## Calculated minimum direct gap and effective electron mass of crystals that contain aluminium

Using PBE as implemented in CP2K 2026.2, the minimum direct gap and effective electron mass were computed for 10 crystals that contain aluminium. The table summarizes these values. All structures had first been relaxed using PBEsol, and these calculations start from the relaxed geometries.

| crystal | minimum direct gap (eV) | electron mass (mₑ) |
|---|---|---|
| AlB5As2P4 (Cm) | 1.52 | 0.31 |
| Al2InSb3 (Cm) | 0.69 | 0.15 |
| LaYAl2O6 (Fm-3m) | 3.07 | 0.45 |
| ScAl2InO6 (Cm) | 3.52 | 0.39 |
| Mg2Sc2AlGaO8 (Pm) | 3.77 | 0.45 |
| YAlGa2N4 (Pm) | 1.88 | 0.19 |
| ScAl2GaN4 (Pm) | 3.40 | 0.32 |
| Al2Ga2GeO8 (Cm) | 2.98 | 0.33 |
| AlInS3 (R3c) | 1.73 | 0.14 |
| Al2InAsP2 (P3m1) | 1.14 | 0.35 |

As a rule, though not without exceptions, the crystals whose effective electron mass is larger are also those whose minimum direct gap is larger. A case that does not fit is that of Al2InAsP2 and YAlGa2N4. The effective electron mass is 0.35 mₑ for Al2InAsP2 and 0.19 mₑ for YAlGa2N4, and the minimum direct gap is 1.14 eV and 1.88 eV, so the crystal with the larger effective electron mass here has the smaller minimum direct gap. The 4 crystals that contain oxygen have a mean effective electron mass of 0.41 mₑ, compared with 0.24 mₑ for the others.